We run GPAW with SCAN on 8 crystals with the cubic perovskite structure and report their calculated mean nearest-neighbour distance, formation energy and minimum direct gap in the table. We derive the mean atomic mass from the formula, not from the calculations.

| crystal | mean nearest-neighbour distance (Å) | mean atomic mass (u) | formation energy (eV/atom) | minimum direct gap (eV) |
|---|---|---|---|---|
| CaLiH3 | 1.95 | 10.01 | -0.563 | 2.90 |
| LiSrH3 | 2.05 | 19.52 | -0.614 | 3.45 |
| BaLiH3 | 2.17 | 29.46 | -0.624 | 3.07 |
| KPbCl3 | 3.04 | 70.53 | -1.607 | 2.26 |
| CsPbCl3 | 3.05 | 89.29 | -1.738 | 2.26 |
| KPbBr3 | 3.19 | 97.20 | -1.412 | 1.84 |
| CsPbBr3 | 3.20 | 115.96 | -1.546 | 1.87 |
| CsPbI3 | 3.42 | 144.16 | -1.260 | 1.51 |

Ranked by the mean nearest-neighbour distance and ranked by the mean atomic mass, the crystals line up identically.